The calculations used PBE as implemented in VASP 6.6.1. They were carried out for 8 crystals that contain hafnium. The table gives the resulting volume per atom and density. The column of mean atomic mass was not calculated. It is derived from each formula.

```
crystal,structure,volume per atom (Å³),mean atomic mass (u),density (g/cm³)
Hf4N,Pm-3m,18.3,146,13.2
KHf3,Cu3Au type,25.0,144,9.5
NaHf3NbBi3,P6/mmm,26.1,160,10.2
Hf2O3,Cm,12.9,81,10.4
HfZnN,P6_3/mmc,18.1,86,7.9
Hf5C3,P3m1,20.5,116,9.4
Hf2C,antifluorite,15.5,123,13.2
Hf3TiN4,Pm-3m,11.2,80,11.8
```

The mean atomic mass and the volume per atom tend to rise together. This holds for most, though not necessarily all, entries. Compare Hf4N with KHf3. Hf4N has the higher mean atomic mass of the two, 146 u against 144 u. Its volume per atom is still smaller, 18.3 Å³ against 25.0 Å³. This pair is an exception. Hf4N and KHf3 are close in mean atomic mass, with 146 u and 144 u. They are far apart in volume per atom, with 18.3 Å³ and 25.0 Å³. The volume per atom ranges from 11.2 Å³ for Hf3TiN4 to 26.1 Å³ for NaHf3NbBi3.